This memo reports density of states near the Fermi level and change in volume per atom for 10 selenium-doped crystals that contain nitrogen. All values come from PBEsol calculations in VASP 6.6.1.

```
crystal       crystal structure                      defect  DOS within 0.4 eV of the Fermi level (states/eV per atom)  change in volume (%)
Al3Ga4BAs4N4               P3m1  Se-doped, cell of 32 atoms                                                      0.109                 0.603
In3AsPN                    P3m1  Se-doped, cell of 24 atoms                                                      0.120                 1.524
AlGa3As2N2                 P3m1  Se-doped, cell of 32 atoms                                                      0.127                 0.744
ZrHf3CN3                    R3m  Se-doped, cell of 32 atoms                                                      0.283                 3.423
HfTaN2                    P-6m2  Se-doped, cell of 36 atoms                                                      0.332                 3.785
TaNbCN                     P3m1  Se-doped, cell of 36 atoms                                                      0.363                 3.383
ZrHf2TiN4                I4/mmm  Se-doped, cell of 32 atoms                                                      0.368                 4.391
HfTi2CN2                 I4/mmm  Se-doped, cell of 30 atoms                                                      0.375                 5.625
HfTiN2                   P4/mmm  Se-doped, cell of 32 atoms                                                      0.379                 4.580
Zr2N                   P4_2/mnm  Se-doped, cell of 24 atoms                                                      0.493                 5.242
```

A higher density of states near the Fermi level usually goes with a larger change in volume per atom in this set. One exception is Se-doped AlGa3As2N2 compared with Se-doped In3AsPN. Its density of states near the Fermi level is higher (0.127 states/eV per atom against 0.120 states/eV per atom), while its change in volume per atom is smaller (0.744 % against 1.524 %).